For 9 crystals of space group Pm, the table gives the volume per atom, maximum zone-centre phonon frequency without LO shift and minimum optical phonon frequency as calculated with MACE-MPA-0 in MACE.

| crystal | volume per atom (Å³) | max. phonon at Γ, no LO shift (cm⁻¹) | min. optical phonon at Γ (cm⁻¹) |
|---|---|---|---|
| NaLiMn2Te4 | 30.134 | 224 | -27.29 |
| Cr3WO8 | 11.478 | 676 | 54.56 |
| Ti3PdSi4 | 14.761 | 369 | 75.89 |
| Co5Cu2Ag | 12.123 | 260 | 77.50 |
| PtIrRu2Si4 | 14.312 | 403 | 80.10 |
| CoNi6PtSi4 | 11.414 | 370 | 80.31 |
| Sc4AlIn3N8 | 11.694 | 591 | 90.92 |
| Fe2NiPdB4 | 8.506 | 679 | 134.70 |
| Ti3NbB4 | 10.812 | 621 | 200.95 |

Ti3NbB4 has the highest minimum optical phonon frequency in the table, 200.95 cm⁻¹, and NaLiMn2Te4 has the lowest minimum optical phonon frequency, -27.29 cm⁻¹. Where the minimum optical phonon frequency is higher, the volume per atom tends to be smaller. Compare PtIrRu2Si4 and Cr3WO8. The minimum optical phonon frequency of PtIrRu2Si4 is higher, 80.10 cm⁻¹ against 54.56 cm⁻¹, but its volume per atom is larger: 14.312 Å³ against 11.478 Å³.

When the table shows a frequency below zero, it reports an imaginary mode. That mode signals that the structure is not stable as it stands.